### Computed longitudinal speed of sound, c-axis lattice thermal conductivity at 300 K and elastic constant C44 in crystals that contain magnesium

The table below lists the longitudinal speed of sound, c-axis lattice thermal conductivity at 300 K and elastic constant C44 of 13 crystals that contain magnesium, which I calculated with PET-OMAD-S in UPET 0.3.1.

| crystal | longitudinal speed of sound (km/s) | c-axis lattice thermal conductivity at 300 K (W/(m K)) | C44 (GPa) |
|---|---|---|---|
| Mg2BeCd2Te5 (R3m) | 3.5 | 2.81 | 11.86 |
| Mg2ZnCd2Te5 (R3m) | 3.4 | 3.75 | 10.79 |
| BaMg2As2 (P-3m1) | 4.6 | 4.24 | 38.13 |
| CaMg2As2 (P-3m1) | 5.3 | 4.76 | 40.14 |
| SrMg2Sb2 (P-3m1) | 4.1 | 5.56 | 29.02 |
| SrMg2As2 (P-3m1) | 4.9 | 6.35 | 40.36 |
| Mg3ZnSi2O8 (R-3m) | 8.8 | 15.02 | 92.45 |
| Mg2GaIn3O8 (R-3m) | 6.2 | 15.79 | 54.48 |
| MgGeN2 (R-3m) | 8.5 | 15.79 | 123.69 |
| CaMgO2 (R-3m) | 8.3 | 15.87 | 87.52 |
| MgCO3 (R-3c) | 8.3 | 16.52 | 57.26 |
| Mg3ZnSn2O8 (R-3m) | 7.0 | 16.76 | 73.06 |
| MgZn2O3 (P3m1) | 6.3 | 27.53 | 35.06 |

There was a general tendency for a higher longitudinal speed of sound to go with a higher c-axis lattice thermal conductivity at 300 K. Mg3ZnSi2O8 and MgZn2O3 did not fit this. The longitudinal speed of sound of Mg3ZnSi2O8 was higher (8.8 km/s against 6.3 km/s), but its c-axis lattice thermal conductivity at 300 K was lower, 15.02 W/(m K) against 27.53 W/(m K).

I found a further exception in MgGeN2 compared with Mg3ZnSn2O8. The longitudinal speed of sound of MgGeN2 was higher (8.5 km/s vs. 7.0 km/s), but the c-axis lattice thermal conductivity at 300 K of MgGeN2 was lower (15.79 W/(m K) vs. 16.76 W/(m K)). The c-axis lattice thermal conductivity at 300 K ranged from 2.81 W/(m K) for Mg2BeCd2Te5 up to 27.53 W/(m K) for MgZn2O3. With only one element replaced by the next one down its group, the c-axis lattice thermal conductivity at 300 K showed no steady trend (CaMg2As2 4.76 W/(m K), SrMg2As2 6.35 W/(m K), BaMg2As2 4.24 W/(m K)).